This table lists 9 crystals of the NiAs type. For each one it gives the lattice parameter c and volume per atom. All values were calculated with GFN1-xTB in tblite 0.8.0.

```
crystal   c (Å)  volume per atom (Å³)
InP      6.6628                  20.6
GaAs     6.5584                  19.8
BeTe     6.0729                  17.8
BeSe     5.6064                  15.1
GeC      5.2879                  11.1
TiN      5.3721                   9.7
VC       4.9662                   8.9
VN       5.1509                   8.0
BN       4.0800                   5.6
```

- Now compare the volume per atom with the lattice parameter c. A larger volume per atom mostly comes with a larger lattice parameter c.
- The trend isn't perfect. Compare GeC with TiN. Volume per atom: 11.1 Å³ and 9.7 Å³. Lattice parameter c: 5.2879 Å and 5.3721 Å. So GeC has the larger volume per atom, but its lattice parameter c is smaller.
- The volume per atom runs from 5.6 Å³ for BN up to 20.6 Å³ for InP.
- There are 3 crystals here that contain nitrogen. On average their volume per atom is 7.8 Å³, against 15.6 Å³ for the remaining ones.